## Calculated effective electron mass, formation energy and minimum direct gap of crystals of space group P4mm that contain chlorine

The following values are calculated, not measured: effective electron mass, formation energy and minimum direct gap for 8 crystals of space group P4mm that contain chlorine, obtained with PBE+D3(BJ) in VASP.

```
crystal     electron mass (mₑ)  formation energy (eV/atom)  minimum direct gap (eV)
Cu2ICl                    0.25                     -0.3108                     0.98
Ag2ICl                    0.21                     -0.3980                     1.34
LaBiSe2Cl2                0.20                     -1.4823                     1.37
Ca2H2BrCl                 0.68                     -1.5791                     3.99
Ca2CdSnCl8                0.45                     -1.6515                     2.39
AlCuCl2F2                 0.34                     -1.7729                     0.90
Ba2SnPbCl8                0.60                     -1.8947                     3.08
LuScCl2O2                 1.89                     -3.0875                     4.24
```

On the whole, the formation energy runs against the effective electron mass: where the effective electron mass is larger, the formation energy is usually lower. An exception is Cu2ICl: its effective electron mass (0.25 mₑ) is larger than that of LaBiSe2Cl2 (0.20 mₑ), yet its formation energy (-0.3108 eV/atom) is higher than that of LaBiSe2Cl2 (-1.4823 eV/atom). Of the crystals listed, Cu2ICl has the highest formation energy, at -0.3108 eV/atom, while LuScCl2O2 has the lowest, at -3.0875 eV/atom.